### Computed surface energy and mean nearest-neighbour distance of films that contain carbon

Calculations with PET-OMAD-S in UPET 0.3.1 provided the surface energy and mean nearest-neighbour distance of the 12 films that contain carbon collected in the following table.

```
crystal           crystal structure    film  surface energy (J/m²)  mean nearest-neighbour distance (Å)
SiGe6C(11-20)                  P3m1   3.8 Å                   0.75                                 2.19
Si2GeSnC2(11-20)               P3m1   7.0 Å                   1.07                                 1.98
Si2GeC(100)                  Pmn2_1   6.9 Å                   1.31                                 1.98
VGaC2(11-20)                   P3m1   5.1 Å                   1.48                                 1.86
Si3GeC2(100)                   Imm2   7.8 Å                   1.63                                 1.95
Ta2VC3(010)                    Immm   4.4 Å                   1.65                                 2.06
HfC(001)                  rock salt  11.4 Å                   1.91                                 2.26
Si3SnC4(11-20)                 P3m1   8.0 Å                   2.09                                 1.87
Zr5CN4(100)                    C2/m   9.3 Å                   2.87                                 2.16
TaNbCN(11-20)                  R-3m   7.8 Å                   2.97                                 2.12
Mo2C(001)                      Pbcn   5.2 Å                   3.17                                 2.04
ZrNb3C4(11-20)                 R-3m   8.0 Å                   3.32                                 2.15
```

The values of the mean nearest-neighbour distance span the interval between 1.86 Å, found for VGaC2(11-20), and 2.26 Å, found for HfC(001). No evident connection between the surface energy and the mean nearest-neighbour distance can be discerned in these data.